Collected here are 8 crystals that contain copper together with their maximum atomic spin moments, as calculated in GPAW with LDA. The calculations use crystal structures that had already been relaxed with another method, r2SCAN. Unlike the other columns, the mean atomic mass is not calculated but taken from the chemical formula.

```
crystal              mean atomic mass (u)  max. spin moment of an atom (μB)
VMnCuF6 (P4_2nm)                     31.5                              4.39
KMnCuCl6 (P312)                      41.1                              3.43
TiFeCu2Se4 (I-42m)                   68.3                              3.04
FeCu2GeSe4 (I-42m)                   71.4                              3.01
Ti2Cr2CuAgS8 (Imm2)                  44.8                              2.60
CoCu3 (P6_3/mmc)                     62.4                              1.29
Na2CuF4 (P2_1/c)                     26.5                              0.69
TiAlCu2 (P4/mmm)                     50.5                              0.00
```

For these crystals, there is no evident connection between the maximum atomic spin moment and the mean atomic mass. Among these crystals, TiAlCu2 has the smallest maximum atomic spin moment, 0.00 μB, and VMnCuF6 the largest, 4.39 μB.